The table below lists the outward shift of the neighbours and maximum shift of a host atom of 7 point defects in crystals that contain aluminium, all calculated with PET-MAD-S 1.6+D3(BJ) in UPET.

| crystal | crystal structure | defect | mean outward shift of neighbours (Å) | max. shift of a host atom (Å) |
|---|---|---|---|---|
| GaAlSb2 | R3m | Al-on-Ga antisite, cell of 28 atoms | 0.01 | 0.008 |
| AlGaIn2SbAs3 | Pm | As-on-In antisite (next to 2 As and 2 Sb), cell of 32 atoms | -0.07 | 0.138 |
| Al4TeSe2S | P3m1 | S vacancy, cell of 31 atoms | -0.17 | 0.170 |
| Ga3AlN4 | C2/m | Al vacancy, cell of 31 atoms | 0.18 | 0.194 |
| Al4GaAs5 | I-4 | As vacancy (next to 3 Al and 1 Ga), cell of 29 atoms | -0.30 | 0.354 |
| AlGa3SbAs3 | Pm | Al vacancy, cell of 31 atoms | -0.27 | 0.621 |
| AlGa3Sb2P2 | Cm | Sb vacancy (next to 2 Al and 2 Ga), cell of 31 atoms | -0.41 | 0.765 |

The Al vacancy in Ga3AlN4 has the largest outward shift of the neighbours in the table (0.18 Å), and the Sb vacancy in AlGa3Sb2P2 has the smallest outward shift of the neighbours (-0.41 Å). As a rule, a larger maximum shift of a host atom goes along with a smaller outward shift of the neighbours in this table, though it doesn't hold for every pair. A case that breaks the pattern is the Al vacancy in Ga3AlN4. Its maximum shift of a host atom is larger than that of the As-on-In antisite in AlGaIn2SbAs3 (0.194 Å vs. 0.138 Å), and still its outward shift of the neighbours is larger, 0.18 Å against -0.07 Å for the As-on-In antisite in AlGaIn2SbAs3.